## Crystals with the wurtzite structure, calculated band gaps

The table below lists the band gaps of 8 crystals with the wurtzite structure, calculated at the rSCAN level with VASP. Relaxed structures from PBE served as the starting point for these calculations. Mean atomic masses are taken from the formulae rather than from the calculations.

\begin{tabular}{lrr}
\hline
crystal & band gap (eV) & mean atomic mass (u) \\
\hline
AlP & 2.3 & 29 \\
AlN & 4.7 & 20 \\
GaN & 2.1 & 42 \\
SiC & 2.7 & 20 \\
BeSe & 3.7 & 44 \\
TaN & 0.0 & 97 \\
NbN & 0.0 & 53 \\
InN & 0.0 & 64 \\
\hline
\end{tabular}

On the whole, crystals with a larger band gap have a lower mean atomic mass. Compare BeSe with AlP: band gap 3.7 eV against 2.3 eV, mean atomic mass 44 u against 29 u. Here the larger band gap comes with a higher mean atomic mass, contrary to the tendency. The series AlN 4.7 eV, GaN 2.1 eV, InN 0.0 eV moves one element down its group, and the band gap falls throughout. Averaged over the 5 crystals that contain nitrogen, the band gap is 1.4 eV. For the others the mean is 2.9 eV.